**Band gap, electron affinity and ionisation energy for a set of films with (110) faces**

Listed here are the band gap, electron affinity and ionisation energy of 10 films with (110) faces, as obtained from PBE+D3 calculations run in VASP 6.6.1. Before these calculations, all structures were relaxed with PBE.

```
crystal       crystal structure             film  band gap (eV)  electron affinity (eV)  ionisation energy (eV)
InSb(110)           zinc blende           11.7 Å            0.5                    4.03                    4.53
MgZnO2(110)              P4/mmm            8.6 Å            1.2                    3.42                    4.59
InCuSe2(110)              I-42d            8.3 Å            0.6                    4.41                    5.02
SiC(110)            zinc blende  9.3 Å, H-capped            2.0                    3.07                    5.09
CuBr(110)           zinc blende           12.1 Å            1.2                    4.04                    5.21
CuInS2(110)               I-42d            3.9 Å            1.4                    4.04                    5.42
NaS2(110)                 I-42d           10.3 Å            1.8                    3.59                    5.43
RbKCl2(110)              P4/mmm           19.7 Å            4.8                    1.29                    6.06
SiO2(110)                C222_1           13.1 Å            1.6                    4.93                    6.51
SiCO4(110)               C222_1            9.0 Å            4.7                    4.32                    9.03
```

If one sorts the crystals by ionisation energy, the band gap mostly increases along with it: a higher ionisation energy tends to come with a larger band gap. The tendency does not hold for CuInS2(110) and SiC(110). With 5.42 eV against 5.09 eV, CuInS2(110) has the higher ionisation energy, but with 1.4 eV against 2.0 eV, its band gap is smaller. The largest band gap in the table belongs to RbKCl2(110), at 4.8 eV. The smallest belongs to InSb(110), at 0.5 eV. If we separate the 3 crystals that contain indium from the rest, their mean band gap is 0.8 eV, against 2.5 eV for the rest.